### Crystals of space group P4/mmm that contain sulfur and their calculated density, lattice parameter a and formation energy

For 10 crystals of space group P4/mmm that contain sulfur, the table gives the density, lattice parameter a and formation energy. These are calculated values, obtained with rev-vdW-DF2 in VASP. Note the difference in origin: the mean atomic mass follows from the formula, while the other values were calculated.

| crystal | density (g/cm³) | a (Å) | mean atomic mass (u) | formation energy (eV/atom) |
|---|---|---|---|---|
| Cd3SnS4 | 5.7 | 3.9354 | 73.02 | −0.60 |
| Pb4Se3S | 7.9 | 4.3245 | 137.22 | −0.59 |
| Pb2SeS | 7.8 | 4.2932 | 131.36 | −0.61 |
| Cd2SeS | 6.4 | 3.9502 | 83.96 | −0.54 |
| Cd4SeS3 | 6.1 | 3.9098 | 78.10 | −0.58 |
| Hg3SnS4 | 8.1 | 3.9358 | 106.09 | −0.23 |
| Pb4SeS3 | 7.7 | 4.2511 | 125.49 | −0.63 |
| Cd4Se3S | 6.6 | 3.9917 | 89.83 | −0.51 |
| AlAuS2 | 6.8 | 3.6984 | 72.02 | −0.41 |
| Ge2SeS | 5.0 | 3.9140 | 64.07 | −0.28 |

The density is highest for Hg3SnS4, at 8.1 g/cm³, and lowest for Ge2SeS, at 5.0 g/cm³. There is a tendency for the density and the mean atomic mass to rise together: crystals with a higher density usually have a higher mean atomic mass.

Hg3SnS4 and Pb2SeS go against the tendency. Although the density of Hg3SnS4 is higher (8.1 g/cm³ versus 7.8 g/cm³), its mean atomic mass is lower than that of Pb2SeS (106.09 u versus 131.36 u). Pb2SeS is less dense than Hg3SnS4 because its atoms take up more room, 27.96 Å³ per atom against 21.81 Å³. This more than makes up for their greater mass. Compare also AlAuS2 with Cd2SeS: with 6.8 g/cm³ against 6.4 g/cm³, the density of AlAuS2 is higher, and still the mean atomic mass of AlAuS2 is lower, at 72.02 u against 83.96 u for Cd2SeS. The heavier atoms of Cd2SeS would raise its density, yet Cd2SeS is still less dense than AlAuS2. This follows entirely from the larger volume per atom of Cd2SeS: 21.81 Å³, against 17.49 Å³ for AlAuS2. Of the crystals in the table, 3 contain lead. Their mean density is 7.8 g/cm³, while that of the others is 6.4 g/cm³.